### Table of volume per atom, minimum direct gap and effective electron mass for crystals of space group Cm

Calculations with vdW-DF-cx in SIESTA 5.4.2 give the volume per atom, minimum direct gap and effective electron mass listed below for 9 crystals of space group Cm.

| crystal | volume per atom (Å³) | minimum direct gap (eV) | electron mass (mₑ) |
|---|---|---|---|
| Lu2AlGaO6 | 11.7 | 3.177 | 0.349 |
| Al8Sb3As5 | 25.7 | 0.816 | 0.110 |
| Mg2ZnCdS4 | 23.0 | 2.154 | 0.189 |
| GaAlN2 | 11.1 | 2.926 | 0.236 |
| AlGaIn2O6 | 11.8 | 1.778 | 0.215 |
| Cd4TeSe3 | 29.7 | 0.466 | 0.060 |
| Mg2Zn3CdO6 | 12.8 | 1.197 | 0.205 |
| Sc2GeSnO7 | 13.4 | 3.146 | 0.502 |
| AlGa2As2P | 22.6 | 1.174 | 0.078 |

As a general tendency, the effective electron mass is larger where the minimum direct gap is larger. The tendency does not hold for every pair. For Lu2AlGaO6, the minimum direct gap is larger than for Sc2GeSnO7 (3.177 eV and 3.146 eV), but the effective electron mass is smaller (0.349 mₑ and 0.502 mₑ). Separating the 3 crystals that contain cadmium from the rest gives a mean minimum direct gap of 1.272 eV for the former and 2.170 eV for the latter. The minimum direct gap is largest for Lu2AlGaO6, at 3.177 eV, and smallest for Cd4TeSe3, at 0.466 eV.